Current results on electron affinity, ionisation energy and band gap for sheets that contain selenium

So far I have finished 8 sheets that contain selenium. The table shows their electron affinity, ionisation energy and band gap, all calculated with HSE06+D3(BJ) in VASP 6.6.1. Before these calculations, the structures had been relaxed with PBEsol.

| crystal | electron affinity (eV) | ionisation energy (eV) | band gap (eV) |
|---|---|---|---|
| Al2SeS | 3.8 | 6.63 | 2.826 |
| Al3GaTe2SeS | 3.5 | 6.06 | 2.513 |
| Bi2Se3 | 4.9 | 6.37 | 1.488 |
| Bi5SbSe9 | 4.8 | 6.14 | 1.325 |
| PbBi2Se4 | 4.9 | 6.20 | 1.315 |
| Bi2Sb4Se9 | 4.7 | 5.81 | 1.074 |
| Sb2Se3 | 4.7 | 5.74 | 1.027 |
| BiSb5Se9 | 4.7 | 5.75 | 1.018 |

I find the largest band gap for Al2SeS, at 2.826 eV, and the smallest band gap for BiSb5Se9, at 1.018 eV. On the whole, a larger band gap is mostly found in the crystals whose ionisation energy is higher. I note an exception in PbBi2Se4 compared with Al3GaTe2SeS: its ionisation energy is higher (6.20 eV versus 6.06 eV), while its band gap is smaller (1.315 eV versus 2.513 eV). Among the crystals that contain antimony, 4 in all, the band gap averages 1.111 eV, against 2.035 eV for the others.